## Table of band gap, effective hole mass and effective electron mass for crystals that contain germanium

Calculations with PBE in CP2K 2026.2 were carried out for 8 crystals that contain germanium, and the resulting band gap, effective hole mass and effective electron mass are collected in the table. The crystal structures had been relaxed beforehand with rev-vdW-DF2, a different method from the one used here. No calculation is needed for the mean atomic mass, which is fixed by the formula of each crystal.

| crystal | structure | band gap (eV) | hole mass (mₑ) | electron mass (mₑ) | mean atomic mass (u) |
|---|---|---|---|---|---|
| GeSnS2 | Pmc2_1 | 0.908 | 0.71 | 0.33 | 63.9 |
| Ge4TeSe2S | Cm | 0.632 | 0.40 | 0.23 | 76.0 |
| Ga2Ge2O5 | P-3m1 | 0.699 | 1.09 | 0.95 | 40.5 |
| Sc2Ge2Se5 | P-3m1 | 0.769 | 0.64 | 0.24 | 70.0 |
| ZnCdGe2O4 | Cm | 1.073 | 0.78 | 0.38 | 48.4 |
| GeSnI2Br2 | R3m | 1.796 | 2.01 | 0.37 | 100.8 |
| Sc2Ge2S5 | P-3m1 | 0.940 | 0.51 | 0.38 | 43.9 |
| GeF2 | P2_12_12_1 | 4.101 | 2.45 | 1.18 | 36.9 |

Of all entries, GeF2 has the largest effective electron mass, at 1.18 mₑ, while Ge4TeSe2S has the smallest effective electron mass, at 0.23 mₑ. Effective electron mass and mean atomic mass run roughly against each other: the crystals with a larger effective electron mass mostly have a lower mean atomic mass. Exceptions exist, such as GeSnI2Br2 compared with Sc2Ge2Se5. The effective electron mass of GeSnI2Br2 (0.37 mₑ) is larger than that of Sc2Ge2Se5 (0.24 mₑ), but its mean atomic mass (100.8 u) is higher than 70.0 u. When only the 3 crystals that contain sulfur are considered, the mean effective electron mass is 0.31 mₑ. The rest average 0.62 mₑ. These results say nothing about whether all the crystals can be produced. Some of them are purely hypothetical.